# Crystals that contain lithium, electronic permittivity, band gap and static permittivity from calculation

Calculations with LDA in Quantum ESPRESSO give the electronic permittivity, band gap and static permittivity of the 6 crystals that contain lithium shown in the table.

| crystal | electronic relative permittivity | band gap (eV) | static relative permittivity |
|---|---|---|---|
| SrLi2GeS4 (I-42m) | 5.354 | 1.850 | 9.52 |
| Li2ICl (R-3m) | 3.920 | 3.146 | 16.05 |
| LiTaO3 (R3c) | 5.191 | 3.780 | 37.55 |
| Li3ClO (Pm-3m) | 3.301 | 4.688 | 15.16 |
| Li3N (P6_3/mmc) | 5.311 | 1.173 | 12.26 |
| LiSi2N3 (Cmc2_1) | 4.294 | 4.971 | 8.62 |

Band gap and electronic permittivity tend to move in opposite directions, a larger band gap mostly going with a lower electronic permittivity. Although the band gap of SrLi2GeS4 is larger than that of Li3N (1.850 eV against 1.173 eV), its electronic permittivity is higher (5.354 against 5.311). Among these crystals the band gap is largest for LiSi2N3 (4.971 eV) and smallest for Li3N (1.173 eV).

As a rule, LDA yields band gaps that are smaller than measured ones.